The table below covers 16 films that contain tin. The band gap and ionisation energy in it were calculated with PBE0@PBE, using GPAW 26.7.0. We took the structures as relaxed with r2SCAN and then ran the calculations on them.

```
crystal         crystal structure              film  band gap (eV)  ionisation energy (eV)
Rb2SnCl6(111)               Fm-3m             5.8 Å            5.1                   8.310
ZnSi2SnO6(001)               C2/c             7.7 Å            5.0                   7.615
Sr2HfSnO6(100)               I4/m             8.5 Å            5.0                   7.679
HfSnO4(001)                P2_1/c             8.0 Å            4.9                   8.240
SnSiO4(100)               P-42_1m             6.8 Å            4.7                   9.402
Cd2Sn3O8(100)                C2/m            10.6 Å            4.0                   7.995
SnC(110)              zinc blende   5.3 Å, H-capped            3.8                   5.512
Cs2SnBr6(111)               Fm-3m            12.5 Å            3.5                   7.519
Rb2SnBr6(111)               Fm-3m            18.4 Å            3.2                   7.568
SnO2(001)                P4_2/mnm             6.4 Å            3.2                   8.645
Sn2Pb3S5(010)                C2/m             5.8 Å            3.0                   5.186
HfSnS4(110)                  Imma             7.7 Å            2.5                   7.166
NaSnP(11-20)               P6_3mc             7.9 Å            2.2                   4.343
Si2Sn(100)                  I-4m2   8.2 Å, H-capped            2.1                   5.147
GeSnSeS(11-20)                R3m             6.0 Å            1.9                   5.603
Si2Ge3Sn(010)                Imm2  12.1 Å, H-capped            1.9                   4.815
```

If you look at Sr2HfSnO6(100) and Rb2SnBr6(111), the ionisation energy is close, 7.679 eV versus 7.568 eV, but the band gap is 5.0 eV versus 3.2 eV, which is a clear difference. If you sort by ionisation energy, you'll see that the band gap mostly goes up along with it, so a higher ionisation energy tends to come with a larger band gap. Not every crystal fits, though. SnO2(001) has an ionisation energy of 8.645 eV against 7.615 eV for ZnSi2SnO6(001), but its band gap, at 3.2 eV, is smaller than the 5.0 eV of ZnSi2SnO6(001).